# Point defects in crystals that contain lithium, maximum gap near the Fermi level and maximum atomic spin moment

Listed below are the maximum gap near the Fermi level and maximum atomic spin moment of 13 point defects in crystals that contain lithium, as calculated with PBE in VASP.

```
crystal	crystal structure	defect	max. gap near the Fermi level (eV)	max. spin moment of an atom (μB)
LiCl	wurtzite	Te-doped, cell of 48 atoms	3.76	0.4
LiTaO3	R-3	12.5% W	3.52	0.6
LiI	wurtzite	Li interstitial, −1.2% biaxial strain in the (0001) plane, cell of 37 atoms	3.34	0.0
CsLiSO4	P6_3	S vacancy, cell of 27 atoms	2.46	1.3
KLiTe	P4/nmm	As-doped, −1% biaxial strain in the (001) plane, cell of 24 atoms	2.01	0.3
Li2ZrWO6	R3	8.33% N	1.91	0.5
KNaLi2Se2	P4mm	6.25% P, +1% biaxial strain in the (001) plane	1.65	0.3
LiYS2	R-3m	25% Ti	1.19	0.8
LiH	rock salt	Co-doped, cell of 54 atoms	1.01	1.5
LiNbMnO4	P4_322	Li vacancy, cell of 27 atoms	0.94	4.3
LiAlS2	P3m1	Al-on-S antisite (next to 3 Al and 1 Li), cell of 36 atoms	0.89	0.1
LiScS2	P3m1	As-doped, cell of 36 atoms	0.52	0.3
Li2PdO2	Immm	F-doped, cell of 45 atoms	0.33	0.3
```

The maximum gap near the Fermi level is largest for Te-doped LiCl (3.76 eV) and smallest for F-doped Li2PdO2 (0.33 eV). If you sort the crystals by maximum atomic spin moment, the maximum gap near the Fermi level does not rise or fall in any clear pattern.